**Crystals that contain tellurium: effective hole mass, volume per atom and shear modulus**

For 17 crystals that contain tellurium, the table reports the effective hole mass, volume per atom and shear modulus. These are calculated values: the unnamed code was used with PBEsol throughout. The calculations say nothing about whether all of these crystals can be made, and a few of them exist only on paper.

| crystal | hole mass (mₑ) | volume per atom (Å³) | shear modulus (GPa) |
|---|---|---|---|
| Zn2TeSe (P2) | 0.11 | 22.568 | 30 |
| Pb2TeSe (R-3m) | 0.10 | 30.790 | 28 |
| Zn2TeSe (R3m) | 0.18 | 25.101 | 26 |
| Zn6Te3Se2S (P31m) | 0.21 | 24.525 | 26 |
| Zn3Te2Se (I-4m2) | 0.18 | 25.990 | 25 |
| CaTeO4 (Cmcm) | 3.03 | 15.154 | 21 |
| Zn5Cd2Te7 (R3m) | 0.23 | 29.629 | 20 |
| Mg2ZnHgTeS3 (Cm) | 0.38 | 24.430 | 18 |
| Li2Al2TeSe3 (C2) | 0.53 | 24.397 | 16 |
| MgZn2Cd3Te6 (P31m) | 0.23 | 31.886 | 16 |
| MgZnCd2Te4 (Pm) | 0.26 | 32.311 | 15 |
| In2TeS2 (Cc) | 0.83 | 28.726 | 13 |
| KNaAlGaTe4 (I222) | 0.52 | 29.450 | 13 |
| LiGaTe2 (I-42d) | 0.32 | 29.302 | 13 |
| Mn2TeSe (C222) | 1.35 | 25.620 | 10 |
| Li3BiTe3 (R3c) | 0.57 | 27.302 | 10 |
| ScCuTe2 (I-42d) | 1.60 | 29.376 | 6 |

Of all crystals in the table, CaTeO4 has the largest effective hole mass (3.03 mₑ) and Pb2TeSe the smallest (0.10 mₑ). There is a tendency, with some exceptions, for the shear modulus to be lower in crystals where the effective hole mass is larger. CaTeO4 and LiGaTe2 go against this tendency. The effective hole mass of CaTeO4 (3.03 mₑ) is larger than that of LiGaTe2 (0.32 mₑ), yet its shear modulus (21 GPa) is higher than the shear modulus of LiGaTe2 (13 GPa). For the 8 crystals in the table that contain zinc, the effective hole mass averages 0.22 mₑ, while the remaining crystals average 0.98 mₑ.